Calculated mean nearest-neighbour distance, minimum direct gap and density for crystals that contain strontium

Using VASP 6.6.1 at the PBEsol level, we calculated the mean nearest-neighbour distance, minimum direct gap and density of 16 crystals that contain strontium. The values are listed below.

```json
[
  {"crystal": "SrZrAl2O6 (R32)", "mean nearest-neighbour distance (Å)": 1.956, "minimum direct gap (eV)": 3.567, "density (g/cm³)": 5.36},
  {"crystal": "SrLi2TaNbO7 (I4mm)", "mean nearest-neighbour distance (Å)": 2.028, "minimum direct gap (eV)": 2.003, "density (g/cm³)": 5.75},
  {"crystal": "Ba2SrTi3O9 (Cmmm)", "mean nearest-neighbour distance (Å)": 2.131, "minimum direct gap (eV)": 1.919, "density (g/cm³)": 5.85},
  {"crystal": "Sr2TaGaO6 (Fm-3m)", "mean nearest-neighbour distance (Å)": 2.134, "minimum direct gap (eV)": 3.935, "density (g/cm³)": 7.07},
  {"crystal": "SrSnO3 (R-3)", "mean nearest-neighbour distance (Å)": 2.145, "minimum direct gap (eV)": 3.198, "density (g/cm³)": 5.75},
  {"crystal": "Sr2YNbO6 (P4/mmm)", "mean nearest-neighbour distance (Å)": 2.178, "minimum direct gap (eV)": 0.237, "density (g/cm³)": 5.20},
  {"crystal": "SrZr2PbO6 (I-42m)", "mean nearest-neighbour distance (Å)": 2.193, "minimum direct gap (eV)": 3.378, "density (g/cm³)": 6.88},
  {"crystal": "BaSrZr2O6 (I-42m)", "mean nearest-neighbour distance (Å)": 2.214, "minimum direct gap (eV)": 3.524, "density (g/cm³)": 5.88},
  {"crystal": "Sr2ZrHfO6 (Fm-3m)", "mean nearest-neighbour distance (Å)": 2.222, "minimum direct gap (eV)": 3.463, "density (g/cm³)": 6.45},
  {"crystal": "SrAlS2F (P4/mmm)", "mean nearest-neighbour distance (Å)": 2.332, "minimum direct gap (eV)": 0.695, "density (g/cm³)": 3.76},
  {"crystal": "K2Sr3La2O7 (Immm)", "mean nearest-neighbour distance (Å)": 2.407, "minimum direct gap (eV)": 2.213, "density (g/cm³)": 4.77},
  {"crystal": "KSrH3 (cubic perovskite)", "mean nearest-neighbour distance (Å)": 2.469, "minimum direct gap (eV)": 1.633, "density (g/cm³)": 2.27},
  {"crystal": "SrLi4Se2Cl2 (P4/mmm)", "mean nearest-neighbour distance (Å)": 2.567, "minimum direct gap (eV)": 2.875, "density (g/cm³)": 2.72},
  {"crystal": "NaSrIn3P4 (P-43m)", "mean nearest-neighbour distance (Å)": 2.646, "minimum direct gap (eV)": 0.339, "density (g/cm³)": 3.92},
  {"crystal": "SrMg2AsP (P3m1)", "mean nearest-neighbour distance (Å)": 2.727, "minimum direct gap (eV)": 1.846, "density (g/cm³)": 3.40},
  {"crystal": "CsSrCl3 (Cmcm)", "mean nearest-neighbour distance (Å)": 2.974, "minimum direct gap (eV)": 5.293, "density (g/cm³)": 3.26}
]
```

At the top of the range for mean nearest-neighbour distance is CsSrCl3, with 2.974 Å. At the bottom is SrZrAl2O6, with 1.956 Å. As the density becomes higher, the mean nearest-neighbour distance mostly becomes smaller, with some exceptions. Compare SrZr2PbO6 with SrZrAl2O6: SrZr2PbO6 has the higher density (6.88 g/cm³ against 5.36 g/cm³) but the larger mean nearest-neighbour distance (2.193 Å against 1.956 Å). A further exception is Sr2ZrHfO6 compared with SrLi2TaNbO7: Sr2ZrHfO6 has the higher density (6.45 g/cm³ against 5.75 g/cm³), yet its mean nearest-neighbour distance is larger (2.222 Å against 2.028 Å).